We calculated the mean nearest-neighbour distance and density of 8 crystals of space group I-4m2 that contain gallium with MACE-MPA-0. The calculations were run in MACE, and the results are collected in the table below.

| crystal | mean nearest-neighbour distance (Å) | density (g/cm³) |
|---|---|---|
| Ga2BAsP2 | 2.2300 | 4.38 |
| GaSi | 2.5905 | 4.84 |
| GaIn2As3 | 2.6005 | 5.22 |
| Ga2InSbAs2 | 2.5839 | 5.23 |
| NbAl2Ga | 2.6734 | 5.82 |
| Ga3BiAs2 | 2.5509 | 5.91 |
| ScGaIn2N4 | 2.1904 | 6.97 |
| SmGa3Pt | 2.6392 | 9.82 |

Knowing the mean nearest-neighbour distance of a crystal here tells one little about its density.

It should be kept in mind that not every crystal listed here is known to be makeable. Some have so far been studied only in calculations.